The table gives band gaps of 11 crystals that contain selenium. These are calculated values, obtained with HSE06@PBE in GPAW 26.7.0. All geometries come from a prior relaxation with r2SCAN. The calculations do not give the mean atomic mass. The formula fixes it.

```
crystal              mean atomic mass (u)  band gap (eV)
Zn4SeS3 (P-43m)                      54.6          2.957
Zn2TeSe (Pm)                         84.3          1.869
SrSeS (Cmmm)                         66.2          1.861
In2CdSe4 (I-4)                       94.0          1.725
TaNbSe5 (Pmm2)                       95.5          1.441
Mg6Te5Se (Cmmm)                      71.9          1.180
Cd4TeSeS2 (Cm)                       90.0          1.179
GaIn3Tl4Se8 (P-42m)                 116.5          1.097
Pb2TeSe (Pm)                        155.2          0.835
Ge7Te6Se (R3)                        96.6          0.793
Ge3Te2Se (P-3m1)                     92.0          0.576
```

In most cases, a larger band gap goes with a lower mean atomic mass. GaIn3Tl4Se8 and Ge3Te2Se go against this. GaIn3Tl4Se8 has the larger band gap (1.097 eV against 0.576 eV), yet its mean atomic mass is higher: 116.5 u against 92.0 u.

The band gap of Zn4SeS3 is the largest in the set (2.957 eV). The band gap of Ge3Te2Se is the smallest (0.576 eV). The 3 crystals that contain sulfur have a mean band gap of 1.999 eV. The others average 1.190 eV.